VASP 6.6.1 calculations at the PBE level supplied the bulk modulus, elastic constant C11 and volume per atom of the 6 crystals with the rock-salt structure that contain arsenic collected here.

```
crystal,bulk modulus (GPa),C11 (GPa),volume per atom (Å³)
SnAs,64.0,141.04,24.5
HfAs,126.8,314.02,19.9
YAs,77.1,181.05,24.7
LaAs,65.6,150.69,29.7
ScAs,85.8,191.67,20.7
AsSe,71.2,140.27,21.9
```

Where the bulk modulus is higher, the elastic constant C11 is usually higher too. The rule does not hold for every pair. AsSe has a higher bulk modulus than SnAs (71.2 GPa against 64.0 GPa), yet a lower elastic constant C11 (140.27 GPa against 141.04 GPa). Down a group, the elastic constant C11 declines at each step in this series: ScAs 191.67 GPa, YAs 181.05 GPa, LaAs 150.69 GPa. AsSe has the lowest elastic constant C11 in the set, 140.27 GPa, while that of HfAs is the highest, at 314.02 GPa.